## Crystals that contain titanium: formation energy and minimum direct gap

For 12 crystals that contain titanium, the table gives the formation energy and minimum direct gap that r2SCAN calculations in the unnamed code yield.

| crystal | formation energy (eV/atom) | minimum direct gap (eV) |
|---|---|---|
| SrCaTi2O6 (I-42m) | −3.44 | 2.60 |
| TiCu2HgTe4 (I-42m) | −0.31 | 0.29 |
| HfTi3O8 (Pm) | −3.34 | 3.62 |
| TiO2 (P3_221) | −3.19 | 3.99 |
| Ba2HfTiO6 (Pmm2) | −3.53 | 3.13 |
| Ti2N2O (I4/mmm) | −2.18 | 1.38 |
| TiO2 (P4_2/nmc) | −3.21 | 2.97 |
| K2TiF6 (P-3m1) | −3.53 | 5.48 |
| CaTi2PbO6 (I-42m) | −2.96 | 2.18 |
| Hf2TiO6 (C222) | −3.33 | 4.94 |
| ZrTiCo2P2 (P-4m2) | −1.01 | 1.62 |
| TiGe (zinc blende) | 0.34 | 0.48 |

On average, the formation energy is −3.15 eV/atom for the 8 crystals that contain oxygen and −1.13 eV/atom for the rest. The minimum direct gap and the formation energy tend to move in opposite directions: a larger minimum direct gap usually comes with a lower formation energy. TiO2 (P3_221) runs against this tendency: its minimum direct gap is larger than that of SrCaTi2O6 (3.99 eV against 2.60 eV), yet its formation energy is higher (−3.19 eV/atom against −3.44 eV/atom).